## Computed values of distance to the site's neighbours and change in volume per atom for point defects in crystals that contain gallium

The table lists the distance to the site's neighbours and change in volume per atom of 14 point defects in crystals that contain gallium, as calculated with PBE+D3(BJ) in VASP.

```json
[
  {"crystal": "GaGeTe", "crystal structure": "R-3m", "defect": "25% As", "mean distance to neighbours (Å)": 2.465, "change in volume (%)": -4.807},
  {"crystal": "Ga4In4Se7S", "crystal structure": "Pm", "defect": "12.5% Pb", "mean distance to neighbours (Å)": 2.809, "change in volume (%)": 2.566},
  {"crystal": "Ga4TeSe3", "crystal structure": "P3m1", "defect": "P-doped, cell of 32 atoms", "mean distance to neighbours (Å)": 2.345, "change in volume (%)": -1.825},
  {"crystal": "Ga3TlGe4Te4", "crystal structure": "Cm", "defect": "Pb-doped, cell of 24 atoms", "mean distance to neighbours (Å)": 2.904, "change in volume (%)": 2.605},
  {"crystal": "GaInS2", "crystal structure": "P6_3mc", "defect": "25% Si, +1.5% biaxial strain in the (0001) plane", "mean distance to neighbours (Å)": 2.378, "change in volume (%)": -1.066},
  {"crystal": "Ga2TeS", "crystal structure": "P-6m2", "defect": "6.25% Zn, +1.5% biaxial strain in the (0001) plane", "mean distance to neighbours (Å)": 2.561, "change in volume (%)": -0.622},
  {"crystal": "GaP", "crystal structure": "zinc blende", "defect": "Te-doped, cell of 32 atoms", "mean distance to neighbours (Å)": 2.657, "change in volume (%)": 2.375},
  {"crystal": "GaIn3Te4", "crystal structure": "P3m1", "defect": "8.33% Cd", "mean distance to neighbours (Å)": 2.804, "change in volume (%)": -1.370},
  {"crystal": "GaIn3Se2S2", "crystal structure": "P3m1", "defect": "Br-doped, cell of 32 atoms", "mean distance to neighbours (Å)": 2.725, "change in volume (%)": 0.959},
  {"crystal": "Ga8Se5S3", "crystal structure": "P3m1", "defect": "12.5% Si", "mean distance to neighbours (Å)": 2.398, "change in volume (%)": -0.971},
  {"crystal": "GaIn7Se8", "crystal structure": "Pm", "defect": "12.5% P", "mean distance to neighbours (Å)": 2.499, "change in volume (%)": -1.246},
  {"crystal": "Ga4Te2SeS", "crystal structure": "P3m1", "defect": "12.5% Si", "mean distance to neighbours (Å)": 2.589, "change in volume (%)": -0.945},
  {"crystal": "Ga2TeSe", "crystal structure": "P6_3mc", "defect": "P-doped, cell of 32 atoms", "mean distance to neighbours (Å)": 2.374, "change in volume (%)": -1.935},
  {"crystal": "GaTe", "crystal structure": "P6_3/mmc", "defect": "Ge-doped, cell of 32 atoms", "mean distance to neighbours (Å)": 2.691, "change in volume (%)": 0.090}
]
```

On the whole, a larger distance to the site's neighbours goes together with a larger change in volume per atom in this table. The tendency does not hold for every pair. For GaIn3Te4 with 8.33% Cd, the distance to the site's neighbours is larger than for Ga2TeS with 6.25% Zn (2.804 Å and 2.561 Å), but the change in volume per atom is smaller (−1.370 % and −0.622 %).

Among these crystals, the distance to the site's neighbours of Pb-doped Ga3TlGe4Te4 is the largest, at 2.904 Å. That of P-doped Ga4TeSe3 is the smallest, at 2.345 Å. For Ga4In4Se7S with 12.5% Pb and GaIn3Te4 with 8.33% Cd, the distance to the site's neighbours is nearly equal (2.809 Å and 2.804 Å), while the change in volume per atom differs markedly (2.566 % and −1.370 %).